We calculate elastic constant C11, elastic constant C12 and product of resistivity and mean free path for 9 crystals of four elements with r2SCAN, using the unnamed code, and list them below.

| crystal | structure | C11 (GPa) | C12 (GPa) | resistivity × mean free path (×10⁻¹⁶ Ω m²) |
|---|---|---|---|---|
| Ti2VCN2 | I4/mmm | 605.61 | 205.6 | 8.4 |
| TaRuWMo | F-43m | 464.93 | 192.7 | 10.1 |
| Ti2NbC2N | I4mm | 566.09 | 172.8 | 9.3 |
| HfTiCN | P3m1 | 498.44 | 158.2 | 13.1 |
| HfTi2CN2 | I4/mmm | 499.54 | 154.1 | 8.5 |
| Hf2TiCN2 | P3m1 | 491.97 | 130.7 | 10.2 |
| TaNbMoP3 | P3m1 | 315.47 | 110.4 | 19.0 |
| TiNbMoC2 | R3m | 469.15 | 100.5 | 15.0 |
| TiTaAlRh | P4mm | 342.10 | 78.4 | 14.6 |

Sorting by product of resistivity and mean free path roughly reverses the order by elastic constant C11: the larger the product of resistivity and mean free path, the lower the elastic constant C11, on the whole. Exceptions exist, among them HfTiCN and TaRuWMo. The product of resistivity and mean free path of HfTiCN is larger (13.1 ×10⁻¹⁶ Ω m² versus 10.1 ×10⁻¹⁶ Ω m²), while its elastic constant C11 is higher (498.44 GPa versus 464.93 GPa). Of all entries, TaNbMoP3 has the largest product of resistivity and mean free path, 19.0 ×10⁻¹⁶ Ω m², and Ti2VCN2 the smallest, 8.4 ×10⁻¹⁶ Ω m².